# Maximum gap near the Fermi level and maximum atomic spin moment of point defects in crystals that contain oxygen from calculation

Here you find 15 point defects in crystals that contain oxygen with their maximum gap near the Fermi level and maximum atomic spin moment, each calculated with LDA in SIESTA. Before these calculations, another method, r2SCAN, relaxed the structures.

| crystal | crystal structure | defect | max. gap near the Fermi level (eV) | max. spin moment of an atom (μB) |
|---|---|---|---|---|
| Ba3MgNb2O9 | P-3m1 | O vacancy (next to 2 Nb), cell of 29 atoms | 2.00 | 0.016 |
| GaInO3 | R32 | Zn-doped, cell of 40 atoms | 1.59 | 0.095 |
| Na2MoO4 | spinel | Ta-doped, cell of 56 atoms | 4.17 | 0.203 |
| BaWO4 | I4_1/a | Nb-doped, cell of 24 atoms | 4.34 | 0.218 |
| Na2WO4 | spinel | Nb-doped, cell of 28 atoms | 4.76 | 0.221 |
| Al2O3 | C2/m | Cd-doped, cell of 40 atoms | 4.12 | 0.228 |
| SiO2 | P3_121 | B-doped, cell of 27 atoms | 5.75 | 0.258 |
| Ba3V2O8 | R-3m | Hf-doped, cell of 26 atoms | 3.36 | 0.358 |
| SrSiO3 | C2/c | B-doped, cell of 30 atoms | 4.05 | 0.421 |
| SrCaTi2O6 | I-42m | Ti vacancy, cell of 39 atoms | 1.96 | 0.424 |
| YPO4 | I4_1/amd | Y vacancy, cell of 35 atoms | 5.38 | 0.427 |
| CaGa2O4 | spinel | Ga vacancy, cell of 27 atoms | 2.60 | 0.440 |
| Y2Si2O7 | C2/m | 12.5% Ga | 4.48 | 0.500 |
| Y2TaNbO8 | C2 | Y vacancy (site 1 of 2), cell of 23 atoms | 2.98 | 0.612 |
| ZrHf3O8 | I-42m | Hf vacancy (site 1 of 2), cell of 23 atoms | 3.54 | 0.664 |

Knowing the maximum atomic spin moment of a crystal here tells you little about its maximum gap near the Fermi level.